**Calculated minimum direct gaps of crystals that contain phosphorus**

We calculated the minimum direct gaps of 12 crystals that contain phosphorus. The method was PBE0@PBE. The calculations ran in GPAW. Structure relaxation was done separately, with PBEsol. The mean atomic mass comes from the formula alone. No calculation was needed for it.

```
crystal            mean atomic mass (u)  minimum direct gap (eV)
GaIn2BP4 (Pm)                        54                    1.617
Zn3P2 (P4_2/nmc)                     52                    1.683
Al4SbAsP2 (Pmm2)                     46                    1.972
Ga3InAs2P2 (Pmm2)                    67                    2.106
Ga2AsP (Cm)                          61                    2.128
AlInAsP (R3m)                        62                    2.148
AlIn2AsP2 (Imm2)                     66                    2.423
GaInP2 (Pmn2_1)                      62                    2.514
Al5InAs3P3 (P1)                      47                    2.911
Hg2P3Cl (C2/c)                       88                    2.921
AlGa2AsP2 (Cm)                       51                    3.002
LiHgPO4 (Pnma)                       43                    4.077
```

There is no clear link between the minimum direct gap and the mean atomic mass in this set. The minimum direct gap of Al5InAs3P3 is 2.911 eV, close to the 2.921 eV of Hg2P3Cl. Yet the mean atomic mass of Al5InAs3P3 is 47 u, while that of Hg2P3Cl is 88 u. The largest minimum direct gap in the table belongs to LiHgPO4, at 4.077 eV. The smallest belongs to GaIn2BP4, at 1.617 eV.

Whether all of these crystals can be made is not answered by such calculations. Some of them have only been studied on paper.